Calculated quantities: ionisation energy and mean nearest-neighbour distance. Set: 17 single layers. Method: PBEsol. Program: GPAW.

```
crystal     ionisation energy (eV)  mean nearest-neighbour distance (Å)
PtTe2                         4.76                                2.669
Si3C5                         4.95                                1.602
HfPtSe4                       5.09                                2.556
SnAsSe3                       5.14                                2.487
Sc2GeTe4                      5.29                                2.823
Bi6Te6SeS2                    5.42                                3.005
HfPtSe2S2                     5.45                                2.452
ZrTe2                         5.52                                2.895
ZrHfP2ICl                     5.59                                2.602
CdSnSb2S6                     5.66                                2.447
CdSnAs2S6                     5.71                                2.303
Ga4Se3S                       5.97                                2.408
Hf3SnS8                       6.46                                2.543
PbIF                          6.53                                2.801
ZnSiBr6                       6.75                                2.433
KBiCl4                        7.39                                2.756
MgCl2                         8.22                                2.497
```

The largest mean nearest-neighbour distance in the table belongs to Bi6Te6SeS2 (3.005 Å), the smallest to Si3C5 (1.602 Å). Sorting the entries by ionisation energy does not produce any recognizable order in mean nearest-neighbour distance.